**Table of density, lattice parameter a and Fermi velocity for crystals with the zinc-blende structure that contain nitrogen**

Listed below are 6 crystals with the zinc-blende structure that contain nitrogen with their density, lattice parameter a and Fermi velocity, calculated in Quantum ESPRESSO 7.5 at the LDA level.

| crystal | density (g/cm³) | a (Å) | mean Fermi velocity (×10⁵ m/s) |
|---|---|---|---|
| HfN | 11.47 | 4.81 | 7.514 |
| TiN | 4.46 | 4.52 | 5.108 |
| FeN | 6.53 | 4.14 | 3.779 |
| TaN | 12.69 | 4.67 | 4.116 |
| VN | 5.24 | 4.35 | 2.523 |
| ZrN | 5.96 | 4.89 | 6.640 |

The Fermi velocity and the lattice parameter a tend to rise together: where the Fermi velocity is higher, the lattice parameter a is mostly larger as well. HfN and ZrN depart from this tendency. The Fermi velocity of HfN is higher (7.514 ×10⁵ m/s against 6.640 ×10⁵ m/s), but its lattice parameter a is smaller (4.81 Å against 4.89 Å). Along TiN 5.108 ×10⁵ m/s, ZrN 6.640 ×10⁵ m/s, HfN 7.514 ×10⁵ m/s, only one element changes, each time to the next heavier member of its group, and the Fermi velocity grows with every step. The Fermi velocity is highest for HfN, at 7.514 ×10⁵ m/s, and lowest for VN, at 2.523 ×10⁵ m/s.